I computed the change in volume per atom, substitution energy and distance to the site's neighbours for 12 point defects in crystals that contain arsenic with PBEsol, using VASP 6.6.1, and collect the results in the following table.

| crystal | crystal structure | defect | change in volume (%) | substitution energy (eV) | mean distance to neighbours (Å) |
|---|---|---|---|---|---|
| Ni2BiAs | P-6m2 | In-doped, cell of 32 atoms | −1.0 | −0.423 | 2.5841 |
| CdSnAs2 | R-3m | In-doped, cell of 28 atoms | −0.2 | 0.122 | 2.8194 |
| Ga3AgAs2Se2 | P-4m2 | In-doped, cell of 32 atoms | 1.4 | 0.241 | 2.5990 |
| In3AsP2 | Pmm2 | Sb-doped, cell of 24 atoms | 1.9 | 0.483 | 2.7563 |
| Li4Zn4As3P | P-43m | Ag-doped, cell of 24 atoms | 0.9 | 0.763 | 2.5882 |
| GaIn2Sb2As | Pmn2_1 | Sn-doped, cell of 24 atoms | 1.8 | 0.965 | 2.7275 |
| Al3Sb2As | P3m1 | Ge-doped, cell of 24 atoms | 0.3 | 1.050 | 2.6375 |
| AlIn2AsP2 | P3m1 | Si-doped, cell of 24 atoms | −0.5 | 1.310 | 2.5427 |
| Al2InAs3 | P3m1 | Si-doped, cell of 24 atoms | −0.2 | 1.580 | 2.4437 |
| Al5SbAs4 | R3m | Si-doped, cell of 40 atoms | −0.3 | 1.623 | 2.4909 |
| Al2Ga2As3P | Pm | Fe-doped, cell of 32 atoms | −0.5 | 1.973 | 2.3608 |
| Ga4AsP3 | R3m | Sn-doped, cell of 32 atoms | 2.4 | 2.015 | 2.5488 |

Crystals with a higher substitution energy mostly have a smaller distance to the site's neighbours. The tendency does not hold for Sn-doped GaIn2Sb2As and In-doped Ni2BiAs: although the substitution energy of Sn-doped GaIn2Sb2As (0.965 eV) is higher than that of In-doped Ni2BiAs (−0.423 eV), the distance to the site's neighbours of Sn-doped GaIn2Sb2As (2.7275 Å) is larger than that of In-doped Ni2BiAs (2.5841 Å). Comparing Sn-doped Ga4AsP3 with Si-doped Al2InAs3 gives another exception: although Sn-doped Ga4AsP3 has the higher substitution energy, 2.015 eV against 1.580 eV, its distance to the site's neighbours (2.5488 Å) is larger than that of Si-doped Al2InAs3 (2.4437 Å). The 5 crystals that contain aluminium have a mean substitution energy of 1.507 eV. For the others the mean is 0.595 eV.

The defect energies are for neutral defects, with atoms exchanged with the pure elements.